### Estimated Vickers hardness and heat capacity at 300 K of crystals of three elements

We calculated the estimated Vickers hardness and heat capacity at 300 K of 12 crystals of three elements with PBEsol. The calculations used VASP 6.6.1. The table gives the results.

```
crystal	structure	estimated Vickers hardness (GPa)	isobaric heat capacity at 300 K (J/(K·mol of atoms))
AlBN2	Cm	25	13
GaAlN2	I-42d	17	17
Si4GeC3	P-43m	16	17
InB3P4	I-42m	14	18
Ga2BP3	P3m1	10	20
AlGa3P4	R3m	8	22
AlGa2P3	I-4m2	8	21
Al2InP3	Imm2	6	21
Al3Sb2P	I-4m2	5	22
Al4Sb3P	R3m	5	22
AlIn2As3	Imm2	5	23
Ga2InSb3	I-4m2	4	24
```

Estimated Vickers hardness and heat capacity at 300 K mostly run in opposite directions. A higher estimated Vickers hardness usually comes with a lower heat capacity at 300 K. An exception is AlGa3P4. Its estimated Vickers hardness of 8 GPa is higher than the 6 GPa of Al2InP3. Its heat capacity at 300 K of 22 J/(K·mol of atoms) is higher than the 21 J/(K·mol of atoms) of Al2InP3.

On average, the estimated Vickers hardness is 16 GPa for the 3 crystals that contain boron. For the rest, it is 8 GPa. For estimated Vickers hardness, AlBN2 stands at the top with 25 GPa. Ga2InSb3 stands at the bottom with 4 GPa.